### Densities of states near the Fermi level computed for crystals of three elements

The table listed the densities of states near the Fermi level of 13 crystals of three elements, calculated with PBE in Quantum ESPRESSO. Structural relaxation had been carried out earlier with a different method, PBEsol. The mean atomic mass listed for each crystal followed from its formula and was not computed.

```
crystal           mean atomic mass (u)  DOS within 0.2 eV of the Fermi level (states/eV per atom)
AuPdSn8 (C222)                  125.31                                                      0.384
CoPtSn4 (P4/mmm)                121.48                                                      0.340
LaScSb (I4/mmm)                 101.88                                                      1.475
GaSbAs2 (P-4m2)                  85.33                                                      0.478
VInAs (C2)                       80.23                                                      0.612
ZrInNi4 (F-43m)                  73.47                                                      0.839
Ti2CuAg (P4mm)                   66.79                                                      0.580
NbWO4 (Cmmm)                     56.79                                                      0.502
Co3NiSi4 (R3)                    43.48                                                      0.393
ZrTi3Si4 (Pmmm)                  43.40                                                      0.552
ZrNbO4 (P-4m2)                   41.35                                                      0.651
YSc2N3 (P-3m1)                   36.81                                                      0.020
Li3WF6 (Fm-3m)                   31.86                                                      1.571
```

Of the crystals listed, Li3WF6 had the highest density of states near the Fermi level, 1.571 states/eV per atom, and YSc2N3 had the lowest density of states near the Fermi level, 0.020 states/eV per atom. No clear relation between the mean atomic mass and the density of states near the Fermi level appeared in this table.